Values of formation energy and mean nearest-neighbour distance for crystals of two elements

We calculated the formation energy and mean nearest-neighbour distance of 12 crystals of two elements with PET-OMAD-S+D3(BJ), using UPET 0.3.1, and collected the results in this table. The mean atomic mass column comes straight from the chemical formula, not from the calculations.

| crystal | structure | formation energy (eV/atom) | mean atomic mass (u) | mean nearest-neighbour distance (Å) |
|---|---|---|---|---|
| BaCl2 | CdI2 type | -2.5845 | 69 | 3.026 |
| Bi2Se3 | R-3m | -0.3853 | 131 | 2.866 |
| As2Se3 | R-3m | -0.1288 | 77 | 2.629 |
| InAs | wurtzite | -0.1231 | 95 | 2.608 |
| BeCl2 | fluorite | -0.5179 | 27 | 2.535 |
| LiCl | wurtzite | -1.9333 | 21 | 2.316 |
| BeCl2 | CdI2 type | -1.3210 | 27 | 2.232 |
| SiS2 | P3_221 | -0.6837 | 31 | 2.134 |
| Ta3N5 | Cmcm | -1.1815 | 77 | 1.986 |
| Ge3C5 | Cm | 0.6697 | 35 | 1.763 |
| Si3N4 | I-43d | -1.2717 | 20 | 1.740 |
| GeC7 | P-43m | 0.6574 | 20 | 1.637 |

In most cases, the crystals with a higher mean atomic mass also show a larger mean nearest-neighbour distance. Compare Ta3N5 with BeCl2 (fluorite). Although the mean atomic mass of Ta3N5 is higher (77 u against 27 u), its mean nearest-neighbour distance is smaller, at 1.986 Å against 2.535 Å. At 3.026 Å, the mean nearest-neighbour distance of BaCl2 is the largest mean nearest-neighbour distance here. The smallest mean nearest-neighbour distance is that of GeC7, at 1.637 Å.